Volume per atom, Debye temperature and maximum zone-centre phonon frequency without LO shift of crystals that contain copper

Calculations with PBEsol in Quantum ESPRESSO 7.5 gave the volume per atom, Debye temperature and maximum zone-centre phonon frequency without LO shift of 6 crystals that contain copper, which are collected in the table.

| crystal | structure | volume per atom (Å³) | elastic Debye temperature (K) | max. phonon at Γ, no LO shift (cm⁻¹) |
|---|---|---|---|---|
| Al2CuRh | P4/mmm | 13.04 | 454.78 | 371.99 |
| Ti3Cu | Pm-3n | 14.93 | 436.47 | 299.62 |
| ScAlCu2 | Heusler | 14.32 | 423.20 | 289.66 |
| Al2CuIr | P4/mmm | 13.11 | 407.92 | 397.70 |
| CuO | rock salt | 9.11 | 384.09 | 377.71 |
| NbCu3Te4 | P-43m | 25.24 | 212.34 | 261.33 |

- Among these crystals the Debye temperature is highest for Al2CuRh (454.78 K) and lowest for NbCu3Te4 (212.34 K).
- Within this set, the volume per atom gives no clear indication of the Debye temperature.
- Of the crystals listed, 3 contain aluminium. Their mean Debye temperature is 428.63 K, while that of the others is 344.30 K.